### Point defects in crystals that contain sulfur: calculated maximum atomic spin moment, distance to the site's neighbours and density of states near the Fermi level

For 6 point defects in crystals that contain sulfur we collect here the maximum atomic spin moment, distance to the site's neighbours and density of states near the Fermi level, obtained from calculations with PBE+D3(BJ) in VASP.

```
crystal    crystal structure                                                                defect  max. spin moment of an atom (μB)  mean distance to neighbours (Å)  DOS within 0.4 eV of the Fermi level (states/eV per atom)
VSbS4                  P-6m2                                            Ti-doped, cell of 24 atoms                              0.98                            2.458                                                       0.49
VMoSe2S2               P-6m2  Sc-doped, +2.4% biaxial strain in the (0001) plane, cell of 24 atoms                              0.89                            2.504                                                       0.48
VMoS4                  P-3m1                                                                25% Al                              0.77                            2.357                                                       0.28
VWS4                   P-6m2                                                              6.25% As                              0.65                            2.503                                                       0.38
VReS4                  P-6m2                                                                25% Sb                              0.42                            2.791                                                       0.42
Sc2CuSeS3              P-6m2                                            Sb-doped, cell of 28 atoms                              0.20                            2.887                                                       0.40
```

The distance to the site's neighbours is largest for Sb-doped Sc2CuSeS3 (2.887 Å) and smallest for VMoS4 with 25% Al (2.357 Å). Crystals with a larger distance to the site's neighbours mostly show a smaller maximum atomic spin moment, even if a few do not follow this pattern. The tendency breaks down for Ti-doped VSbS4 and VMoS4 with 25% Al: Ti-doped VSbS4 has the larger distance to the site's neighbours of the two (2.458 Å against 2.357 Å), yet its maximum atomic spin moment (0.98 μB) is larger than that of VMoS4 with 25% Al (0.77 μB).